**Crystals that contain sulfur compared by elastic constant C13, mean nearest-neighbour distance and longitudinal speed of sound**

For 7 crystals that contain sulfur, the elastic constant C13, mean nearest-neighbour distance and longitudinal speed of sound were calculated with UPET 0.3.1 at the PET-OMAD-S level and are given in the table.

| crystal | C13 (GPa) | mean nearest-neighbour distance (Å) | longitudinal speed of sound (km/s) |
|---|---|---|---|
| ZnCd3Hg2Se5S (P3m1) | 38.6 | 2.574 | 3.388 |
| Cd5Se4S (I-4m2) | 47.1 | 2.603 | 3.634 |
| PbSnS2 (R-3m) | 46.3 | 2.892 | 3.675 |
| MgPb3S4 (R-3m) | 48.7 | 2.830 | 3.695 |
| MgCdS2 (R3m) | 41.2 | 2.465 | 4.774 |
| Ta2CS (R-3m) | 184.7 | 2.286 | 4.840 |
| Al2CuAgS4 (I-42m) | 68.0 | 2.300 | 5.488 |

With 184.7 GPa, Ta2CS has the highest elastic constant C13 in the table, while ZnCd3Hg2Se5S has the lowest, 38.6 GPa. For most crystals in the table, a higher elastic constant C13 corresponds to a higher longitudinal speed of sound. This does not hold for Cd5Se4S and MgCdS2: Cd5Se4S has the higher elastic constant C13 of the two, 47.1 GPa compared with 41.2 GPa, while its longitudinal speed of sound of 3.634 km/s is lower than the 4.774 km/s of MgCdS2. For the 3 crystals that contain cadmium, the mean elastic constant C13 is 42.3 GPa. The rest have a mean of 86.9 GPa.